### Values of elastic constant C12, density of states near the Fermi level and mean nearest-neighbour distance in crystals that contain platinum

For 13 crystals that contain platinum, we calculated the elastic constant C12, density of states near the Fermi level and mean nearest-neighbour distance with PBE, using GPAW 26.7.0. The results are collected in the table below.

| crystal | C12 (GPa) | DOS within 0.2 eV of the Fermi level (states/eV per atom) | mean nearest-neighbour distance (Å) |
|---|---|---|---|
| Cu3Pt (Cu3Au type) | 146.43 | 0.44 | 2.641 |
| PtRu3 (Cu3Au type) | 200.12 | 1.06 | 2.716 |
| Mg2Pt (antifluorite) | 49.08 | 0.30 | 2.719 |
| AlPt3 (Cu3Au type) | 178.14 | 0.71 | 2.772 |
| MnPt3 (Cu3Au type) | 174.17 | 0.83 | 2.777 |
| Cd2Pt (antifluorite) | 71.54 | 0.31 | 2.788 |
| PtW3 (Cu3Au type) | 254.44 | 0.77 | 2.818 |
| ScPt3 (Cu3Au type) | 153.21 | 0.71 | 2.832 |
| PtSn2 (fluorite) | 71.63 | 0.36 | 2.833 |
| AuPt (R-3m) | 150.35 | 0.60 | 2.856 |
| InPt3 (Cu3Au type) | 166.25 | 0.78 | 2.862 |
| LiIn2Pt (Heusler) | 75.69 | 0.25 | 2.862 |
| LaPt2Sn (P4/mmm) | 89.19 | 0.48 | 3.056 |

Crystals with a higher elastic constant C12 tend to have a higher density of states near the Fermi level as well, though not necessarily without exceptions. Compare AlPt3 and InPt3. AlPt3 has the higher elastic constant C12, 178.14 GPa against 166.25 GPa, yet the density of states near the Fermi level of AlPt3, at 0.71 states/eV per atom, is lower than the 0.78 states/eV per atom of InPt3. Of all the entries, PtW3 reaches the highest elastic constant C12 (254.44 GPa), while Mg2Pt has the lowest elastic constant C12 (49.08 GPa).